Below are the mean nearest-neighbour distance, ionisation energy, electron affinity and band gap of 12 films with (110) faces that contain oxygen. All values were calculated with PBEsol using VASP.

| crystal | crystal structure | film | mean nearest-neighbour distance (Å) | ionisation energy (eV) | electron affinity (eV) | band gap (eV) |
|---|---|---|---|---|---|---|
| ZrO2(110) | I4_1/amd | 4.2 Å | 1.969 | 5.3 | 2.553 | 2.74 |
| MgZn2O3(110) | – | 9 Å, Mg at the surface | 2.031 | 4.3 | 3.516 | 0.80 |
| HfSiO4(110) | I4_1/amd | 7.0 Å | 1.722 | 7.9 | 3.614 | 4.27 |
| LuNbO4(110) | I4_1/amd | 7.6 Å | 1.906 | 7.4 | 3.832 | 3.59 |
| LiInO2(110) | I4_1/amd | 9.2 Å | 2.005 | 5.5 | 3.863 | 1.62 |
| NbGaO4(110) | C2/m | 3.6 Å | 1.870 | 7.6 | 4.112 | 3.44 |
| Ta2O5(110) | Cmmm | 11.0 Å | 1.905 | 6.5 | 4.209 | 2.34 |
| CaV2O6(110) | C2/m | 3.4 Å | 1.752 | 7.1 | 4.496 | 2.65 |
| ZnO(110) | zinc blende | 6.4 Å | 1.903 | 6.0 | 4.696 | 1.33 |
| Zn2SiO4(110) | I-42d | 5.0 Å | 1.704 | 7.6 | 4.869 | 2.78 |
| Zn2SeO(110) | – | 8 Å, O at the surface | 2.090 | 5.5 | 4.965 | 0.50 |
| GaAgO2(110) | I-42d | 5.4 Å | 1.881 | 6.0 | 5.067 | 0.95 |

With 2.090 Å, Zn2SeO(110) has the largest mean nearest-neighbour distance listed, while Zn2SiO4(110) has the smallest at 1.704 Å. The table shows a tendency for a larger mean nearest-neighbour distance to go along with a lower ionisation energy. Not every pair follows this. For LuNbO4(110), the mean nearest-neighbour distance is larger than for GaAgO2(110) (1.906 Å against 1.881 Å), but the ionisation energy is higher (7.4 eV against 6.0 eV). For NbGaO4(110), mean nearest-neighbour distance is 1.870 Å and ionisation energy is 7.6 eV. For GaAgO2(110), mean nearest-neighbour distance is nearly the same at 1.881 Å, while ionisation energy is clearly different at 6.0 eV.